# Crystals with the fluorite structure: net spin moment per atom, minimum optical phonon frequency and maximum zone-centre phonon frequency without LO shift

For 6 crystals with the fluorite structure I have put together the net spin moment per atom, minimum optical phonon frequency and maximum zone-centre phonon frequency without LO shift below. None of these numbers are measured. They come from PBEsol calculations run in VASP.

| crystal | net moment per atom (μB) | min. optical phonon at Γ (cm⁻¹) | max. phonon at Γ, no LO shift (cm⁻¹) |
|---|---|---|---|
| PrO2 | 0.333 | 291 | 434.96 |
| TiCl2 | 0.667 | 193 | 255.85 |
| TiF2 | 0.667 | 315 | 366.61 |
| TiBr2 | 0.667 | 154 | 160.80 |
| EuH2 | 2.315 | 781 | 962.00 |
| AmO2 | 1.667 | 338 | 443.44 |

There is a tendency for a larger net spin moment per atom to go with a higher minimum optical phonon frequency. It is a tendency, not a strict rule. Compare TiBr2 with PrO2: the net spin moment per atom is 0.667 μB for TiBr2 and 0.333 μB for PrO2, so TiBr2 has the larger net spin moment per atom. Even so, its minimum optical phonon frequency of 154 cm⁻¹ is lower than the 291 cm⁻¹ of PrO2. If you separate out the 3 crystals that contain titanium, their mean net spin moment per atom is 0.667 μB, compared with 1.438 μB for the rest.